## Calculation results for crystals that contain indium, formation energy, mean nearest-neighbour distance and density

GPAW was used with LDA to calculate the formation energy, mean nearest-neighbour distance and density of 8 crystals that contain indium. The table gives the results. The mean atomic mass is not a calculated result. It follows from the formula.

```
crystal               formation energy (eV/atom)  mean nearest-neighbour distance (Å)  density (g/cm³)  mean atomic mass (u)
In2Pd (antifluorite)                     -0.4461                               2.7189              9.0                 112.0
Mn3InC (Pm-3m)                            0.0012                               2.0684              8.7                  58.3
Ga3In2AuSb6 (P3m1)                       -0.0445                               2.6466              6.4                 113.9
AlGaIn2Sb4 (P-42m)                       -0.1098                               2.6754              5.5                 101.7
AlGaIn2B2As6 (Cm)                        -0.0529                               2.2217              5.4                  66.5
In2AsP (I-42d)                           -0.2193                               2.5422              5.4                  83.9
In2CdS4 (spinel)                         -0.7218                               2.5176              5.1                  67.2
AlInAsP (R3m)                            -0.3426                               2.4502              4.4                  61.9
```

In mean nearest-neighbour distance, In2Pd leads the table with 2.7189 Å. Mn3InC comes last with 2.0684 Å. Where the mean atomic mass is higher, the mean nearest-neighbour distance is mostly larger too. Check Ga3In2AuSb6 and In2Pd for yourself. Ga3In2AuSb6 has the higher mean atomic mass (113.9 u, against 112.0 u for In2Pd), yet its mean nearest-neighbour distance (2.6466 Å) is smaller than that of In2Pd (2.7189 Å). Calculations of this kind do not show whether all these crystals can be made. Some exist only on paper.